The table below lists the electron affinity and band gap of 15 films that contain arsenic, all calculated with PBEsol+D3 in GPAW. Before these calculations, the structures were relaxed using a different method, PBE.

```
crystal	crystal structure	film	electron affinity (eV)	band gap (eV)
Al3Ga3Sb3As2P(10-10)	P31m	12.5 Å	4.149	0.62
Al5Ga5Sb4As6(11-20)	–	10 Å, Sb at the surface	4.321	0.34
AlGaInAs3(11-20)	P3m1	4.2 Å	3.720	1.68
GaIn2AsP2(010)	Imm2	8.3 Å	4.135	0.92
GaAlAs2(11-20)	–	10 Å, As at the surface	4.401	0.78
Al5Ga5As6P4(11-20)	–	10 Å, P at the surface	4.518	0.79
AlIn2AsP2(11-20)	P3m1	4.2 Å	3.563	1.90
Ga2AsN(11-20)	R3m	7.3 Å	4.402	0.50
AlGa3As2P2(010)	Cm	8.0 Å	4.035	1.19
GaIn4As5(100)	Imm2	8.6 Å	3.982	0.90
In3Sb2As(100)	Imm2	9.2 Å	3.830	0.78
GaInAs2(11-20)	R3m	4.2 Å	3.742	1.51
In2AsP(11-20)	R3m	10.7 Å	4.284	0.75
GaInSbAs(11-20)	R3m	4.4 Å	3.637	1.34
In3AsP2(100)	I-4m2	8.5 Å	3.993	1.06
```

The data suggest that the electron affinity tends to decrease as the band gap increases, even if not every crystal follows this. Al5Ga5As6P4(11-20) goes against this. Its band gap is larger than that of Al3Ga3Sb3As2P(10-10) (0.79 eV against 0.62 eV), yet its electron affinity is larger (4.518 eV against 4.149 eV). Of the crystals in the table, Al5Ga5As6P4(11-20) has the largest electron affinity (4.518 eV) and AlIn2AsP2(11-20) has the smallest electron affinity (3.563 eV).